The table below lists the maximum gap near the Fermi level, change in volume per atom and distance to the site's neighbours of 15 point defects in crystals that contain silicon, all calculated with PBEsol in GPAW.

```
crystal     crystal structure                      defect  max. gap near the Fermi level (eV)  change in volume (%)  mean distance to neighbours (Å)
Ba2SiO4                  Pnma   N-doped, cell of 28 atoms                                 3.3                  0.63                           1.7257
Y2Si2O7                  C2/m                    16.7% Al                                 4.7                  1.61                           1.7610
Si3N4                   Fd-3m                    16.7% Sb                                 2.2                 10.31                           1.9842
SiC               zinc blende  Sb-doped, cell of 32 atoms                                 1.3                  2.43                           2.0726
Si4SnC5                  P3m1  Sb-doped, cell of 40 atoms                                 0.4                  1.98                           2.0891
Si5Ge                    Pmma   B-doped, cell of 48 atoms                                 0.3                 -1.85                           2.0935
TiSiC2                 P6_3mc  Zr-doped, cell of 32 atoms                                 1.0                  1.53                           2.1186
Si2Ge3SnN8                 Pm  Bi-doped, cell of 28 atoms                                 1.1                  2.55                           2.1578
HfSiO4               I4_1/amd  Mn-doped, cell of 36 atoms                                 2.1                 -1.31                           2.1649
SiGeS4                    I-4   P-doped, cell of 30 atoms                                 1.1                 -0.66                           2.2873
Si3Ge                   P-4m2   P-doped, cell of 32 atoms                                 0.3                 -1.21                           2.3376
Si                    diamond                    1.85% Al                                 0.4                  0.56                           2.4164
Si2Ge3                    R3m  Sb-doped, cell of 30 atoms                                 0.2                  1.89                           2.5881
Si5Ge3                  P-43m                       5% Sb                                 0.4                  1.46                           2.6151
Si2Ge5                   C2/m                       5% Sb                                 0.3                  2.10                           2.6211
```

On the whole, the maximum gap near the Fermi level goes down as the distance to the site's neighbours goes up: where the distance to the site's neighbours is larger, the maximum gap near the Fermi level is mostly smaller. The tendency does not hold for Mn-doped HfSiO4 and Sb-doped Si4SnC5. Although Mn-doped HfSiO4 has a larger distance to the site's neighbours (2.1649 Å against 2.0891 Å), its maximum gap near the Fermi level (2.1 eV) is larger than that of Sb-doped Si4SnC5 (0.4 eV). Averaged over the 3 crystals that contain oxygen, the distance to the site's neighbours is 1.8839 Å. For the remaining crystals the mean is 2.2818 Å. The distance to the site's neighbours is largest for Si2Ge5 with 5% Sb (2.6211 Å) and smallest for N-doped Ba2SiO4 (1.7257 Å).